### Calculated values of ionisation energy, electron affinity and band gap for films with (010) faces

The table lists the ionisation energy, electron affinity and band gap of 10 films with (010) faces, which we calculate with rSCAN in VASP. Before these calculations, PBE relaxes all crystal structures.

```
crystal        crystal structure                     film  ionisation energy (eV)  electron affinity (eV)  band gap (eV)
Y2O3(010)                   Pbcn                   11.6 Å                     5.7                   2.367            3.3
Pb5SeS4(010)                C2/m                    4.3 Å                     5.1                   3.074            2.0
HfO2(010)                 Pca2_1                   15.2 Å                     7.5                   3.460            4.0
ZrHfO4(010)                    –   10 Å, O at the surface                     7.4                   3.664            3.8
Si3Ge(010)                  Imm2         19.3 Å, H-capped                     4.6                   3.956            0.6
GeSnTeS(010)                  Cm                    8.4 Å                     5.0                   3.977            1.0
ZrHfSeO3(010)                  –  10 Å, Se at the surface                     6.8                   4.628            2.2
Sb2Te2Se(010)                 Pm                   10.5 Å                     5.0                   4.696            0.4
Si2GeN4(010)              P2_1/m                    7.5 Å                     6.1                   4.915            1.2
TiSiO4(010)                 Cmmm                   12.7 Å                     8.1                   6.680            1.4
```

We see ionisation energy and band gap move together in most rows: a crystal with a higher ionisation energy usually has a larger band gap. The tendency does not hold for TiSiO4(010) and Y2O3(010). Although TiSiO4(010) has the higher ionisation energy of the two, 8.1 eV against 5.7 eV, its band gap of 1.4 eV is smaller than the 3.3 eV of Y2O3(010). Likewise, Si2GeN4(010) shows the higher ionisation energy (6.1 eV, compared with 5.1 eV for Pb5SeS4(010)), while its band gap is smaller: 1.2 eV against 2.0 eV for Pb5SeS4(010). Averaged over the 3 crystals that contain hafnium, the band gap is 3.3 eV, against 1.4 eV for the remaining crystals.